**Computed distance to the site's neighbours, gap between filled and empty levels and change in volume per atom of point defects in crystals that contain sulfur**

Below are 9 point defects in crystals that contain sulfur. Their distance to the site's neighbours, gap between filled and empty levels and change in volume per atom come from r2SCAN calculations carried out in the unnamed plane-wave code.

```
crystal       crystal structure                      defect  mean distance to neighbours (Å)  gap between filled and empty levels (eV)  change in volume (%)
Ga2HgS4                     I-4  Zn-doped, cell of 35 atoms                           2.3597                                     2.188                 -1.77
GeS2                       Fdd2  Bi-doped, cell of 36 atoms                           2.6243                                     0.496                 -3.36
HgS                 zinc blende                     3.7% Cl                           2.9129                                     0.000                  1.14
CuSbS2                     Pnma  In-doped, cell of 32 atoms                           2.5230                                     0.575                 -0.57
Pb7Se2S5                    P-1  Al-doped, cell of 28 atoms                           2.7603                                     0.000                 -0.69
Mg2SeS                      R3m  Br-doped, cell of 32 atoms                           2.7470                                     0.000                  1.31
In4CdP4S                    R3m  Al-doped, cell of 40 atoms                           2.4100                                     1.021                 -1.19
BaLaAlS4                 P2_1/m  Sn-doped, cell of 28 atoms                           2.4867                                     0.391                  2.55
Ag2HgSnSe2S2                 C2                      25% Au                           2.7782                                     0.666                 -0.69
```

The distance to the site's neighbours and the gap between filled and empty levels tend to move in opposite directions: a larger distance to the site's neighbours usually means a smaller gap between filled and empty levels. The tendency does not hold for Ag2HgSnSe2S2 with 25% Au and Sn-doped BaLaAlS4. Although Ag2HgSnSe2S2 with 25% Au has the larger distance to the site's neighbours, 2.7782 Å compared with 2.4867 Å, its gap between filled and empty levels of 0.666 eV is larger than the 0.391 eV of Sn-doped BaLaAlS4.